**Hafnium-doped crystals, substitution energy, density of states near the Fermi level, distance to the site's neighbours and change in volume per atom**

Below are the substitution energy, density of states near the Fermi level, distance to the site's neighbours and change in volume per atom of 12 hafnium-doped crystals. All values were calculated with PBE, using VASP.

```
crystal    crystal structure                                                                defect  substitution energy (eV)  DOS within 0.4 eV of the Fermi level (states/eV per atom)  mean distance to neighbours (Å)  change in volume (%)
TaP                  WC type  Hf-doped, −1.2% biaxial strain in the (0001) plane, cell of 36 atoms                      −0.1                                                      0.215                            2.570                  0.36
ZrTiC2                  R-3m                                            Hf-doped, cell of 28 atoms                      −0.2                                                      0.167                            2.299                 −0.31
Ti3SeS2                P-6m2                                            Hf-doped, cell of 24 atoms                       0.0                                                      0.360                            2.593                  1.43
ZrTiN2                  R-3m                                            Hf-doped, cell of 28 atoms                      −0.2                                                      0.402                            2.205                  1.57
TaCuS2                P6_3mc                                            Hf-doped, cell of 32 atoms                      −1.2                                                      0.096                            2.540                  1.08
TiSi                    Cmmm                                            Hf-doped, cell of 32 atoms                       0.3                                                      0.625                            2.828                  1.49
ZrWC                    P3m1                                            Hf-doped, cell of 27 atoms                      −0.2                                                      0.542                            2.272                 −0.27
ZrNi2            cubic Laves                                            Hf-doped, cell of 24 atoms                      −0.2                                                      1.034                            2.912                 −0.29
NaAu2            cubic Laves                                            Hf-doped, cell of 24 atoms                       1.6                                                      0.371                            3.279                 −1.21
W3MoSi7Ge               Amm2                                            Hf-doped, cell of 24 atoms                       0.2                                                      0.218                            2.687                  2.09
Zr2Rh3Mo                R-3m  Hf-doped, −1.5% biaxial strain in the (0001) plane, cell of 24 atoms                       0.0                                                      0.907                            3.088                 −0.08
CrH2                fluorite                                            Hf-doped, cell of 24 atoms                      −1.6                                                      0.547                            1.988                  6.48
```

- The distance to the site's neighbours ranges from 1.988 Å for Hf-doped CrH2 to 3.279 Å for Hf-doped NaAu2.
- The substitution energy and the distance to the site's neighbours tend to rise together.
- Compare Hf-doped Ti3SeS2 with Hf-doped ZrNi2: the substitution energy is 0.0 eV and −0.2 eV, so Hf-doped Ti3SeS2 has the higher substitution energy. The distance to the site's neighbours of Hf-doped Ti3SeS2 (2.593 Å) is nevertheless smaller than that of Hf-doped ZrNi2 (2.912 Å).

The energies listed are those of neutral defects, where atoms are exchanged with the pure elements.